Using MACE 0.3.16 at the MACE-MPA-0 level, we obtain the transverse speed of sound, bulk modulus and Young's modulus for 21 crystals of space group Pmm2 that contain tungsten. The table below summarizes them.

```
crystal      transverse speed of sound (km/s)  bulk modulus (GPa)  Young's modulus (GPa)
VWC2                                     4.14                 398                  486.1
WMoN2                                    4.03                 439                  543.6
ZrTaAl12WMo                              3.93                 150                  227.4
NbW2MoC4                                 3.82                 409                  454.4
TiWC2                                    3.65                 339                  358.5
NbCrW2C4                                 3.60                 350                  388.7
TiNbW2C4                                 3.59                 359                  370.8
Ta2WMoN4                                 3.39                 430                  428.7
VWCN                                     3.38                 310                  339.1
Ta2WMoC4                                 3.34                 369                  389.9
TaCo8NiW2                                3.30                 252                  348.6
HfNbW2C4                                 3.07                 334                  322.3
Co7W                                     2.89                 218                  239.1
PtIrWMo                                  2.88                 326                  394.7
PtIrRuW                                  2.85                 348                  400.8
PtIrW2                                   2.79                 349                  418.3
Pt2WMo                                   2.73                 311                  355.7
NbPtIrW                                  2.68                 311                  334.4
NiIrW2                                   2.56                 309                  313.6
TaPtIrW                                  2.40                 300                  305.6
AgIrW2                                   2.16                 276                  225.6
```

For the Young's modulus, WMoN2 marks the upper end of the table at 543.6 GPa, and AgIrW2 marks the lower end at 225.6 GPa. The bulk modulus and the Young's modulus largely move together: where the bulk modulus is higher, the Young's modulus is usually higher too. Compare TiNbW2C4 with PtIrWMo. The bulk modulus of TiNbW2C4 is higher (359 GPa against 326 GPa), while its Young's modulus is lower (370.8 GPa against 394.7 GPa). Ta2WMoC4 and PtIrW2 form a further exception. Ta2WMoC4 has the higher bulk modulus (369 GPa against 349 GPa), but its Young's modulus of 389.9 GPa is lower than the 418.3 GPa of PtIrW2.